For 9 crystals that contain zinc I calculated the elastic constant C44, Young's modulus and elastic constant C12 with PBEsol+D3(BJ), using GPAW 26.7.0, and collected the results in the table below. Unlike the other columns, the mean atomic mass is simply worked out from the formula.

```
crystal,structure,C44 (GPa),Young's modulus (GPa),mean atomic mass (u),C12 (GPa)
ZnCd3Te4,P-43m,22.53,43.35,114,43
MgZnSe2,P-6m2,24.64,45.40,62,74
ZnCd3Se4,P-43m,25.25,47.56,90,54
ZnTe,zinc blende,33.77,64.95,96,46
ZnSe,zinc blende,40.44,76.39,72,59
Zn4SeS3,P-43m,46.27,86.84,55,68
ZnS,zinc blende,48.82,91.10,49,71
ZnO,zinc blende,61.28,103.58,41,140
ZnO,rock salt,85.01,204.48,41,155
```

Of all the entries, ZnCd3Te4 has the lowest elastic constant C12 (43 GPa), while ZnO (rock salt) has the highest (155 GPa). On the whole, elastic constant C12 and mean atomic mass move in opposite directions here. Where the elastic constant C12 is higher, the mean atomic mass is usually lower. Compare MgZnSe2 with Zn4SeS3. Although MgZnSe2 has the higher elastic constant C12, 74 GPa against 68 GPa, its mean atomic mass of 62 u is higher than that of Zn4SeS3, 55 u. The series ZnO (zinc blende) 140 GPa, ZnS 71 GPa, ZnSe 59 GPa, ZnTe 46 GPa swaps a single element for the next one down its group, and the elastic constant C12 decreases every time.